## Crystals that contain nitrogen: densities of states near the Fermi level

Here are densities of states near the Fermi level for 19 crystals that contain nitrogen. None of these are measured. They were calculated with r2SCAN in GPAW 26.7.0. Unlike the other columns, the mean atomic mass is not computed. The formula gives it.

```
crystal,DOS within 0.2 eV of the Fermi level (states/eV per atom),mean atomic mass (u)
Ta2WCN2 (Pm),0.130,97.63
HfTa2CN2 (P3m1),0.364,96.74
Hf4CN3 (Cmmm),0.243,96.00
Ta3NbCN3 (Cm),0.273,86.22
Ta2Nb4CN2 (C2),0.304,85.95
ZrHf3C2N2 (I4/mmm),0.213,84.84
NbW2CN2 (Pm),0.315,83.44
Zr2Hf2CN3 (P3m1),0.246,74.18
CrWN2 (Pmm2),0.623,65.96
Hf2TiVN4 (P4mm),0.492,63.98
AlInGe4N2 (P-6m2),0.269,57.54
Nb2Mo2CN3 (P3m1),0.365,53.97
ZrMoCN (R3m),0.374,53.30
Zr2CN (C2/m),0.244,52.12
Cu4SnN4 (P-43m),0.684,47.66
HfTi3N4 (Cmmm),0.411,47.26
SnCN2 (P6_3/mmc),0.042,39.68
Si2GeSnN4 (I-4),0.141,37.94
Ti4CN3 (C2/m),0.366,30.69
```

The density of states near the Fermi level ranges from 0.042 states/eV per atom for SnCN2 to 0.684 states/eV per atom for Cu4SnN4. Sorting by density of states near the Fermi level gives no clear order in mean atomic mass. The two look unrelated in this set. Compare Ta3NbCN3 and AlInGe4N2. The density of states near the Fermi level is almost equal (0.273 states/eV per atom, 0.269 states/eV per atom). The mean atomic mass is not (86.22 u, 57.54 u).